Band gap and effective hole mass of crystals that contain calcium

This page collects the calculated band gap and effective hole mass of 7 crystals that contain calcium, obtained with TASK in VASP 6.6.1. All crystal structures had been relaxed with another method, HSE06, before these runs. Unlike the other columns, the mean atomic mass is taken from the formula.

```
crystal       structure  band gap (eV)  mean atomic mass (u)  hole mass (mₑ)
BaCa2PbBiSbS       I4mm           1.11                   112            0.39
CaAg2S2           P-3m1           1.98                    64            0.59
Ca2Mg4Se3S3        P2/c           3.75                    43            0.59
CaMg2Se3          P-3m1           3.81                    54            0.50
Ca6SeS5           P-62m           3.94                    40            0.59
Ca2Mg4Se3S3        P2/m           3.94                    43            0.55
CaMg2S3           P-3m1           4.09                    31            0.60
```

On the whole, the effective hole mass is smaller where the mean atomic mass is higher. CaAg2S2 and Ca2Mg4Se3S3 (P2/m) are an exception. With 64 u against 43 u, CaAg2S2 has the higher mean atomic mass, yet its effective hole mass of 0.59 mₑ is larger than the 0.55 mₑ of Ca2Mg4Se3S3 (P2/m).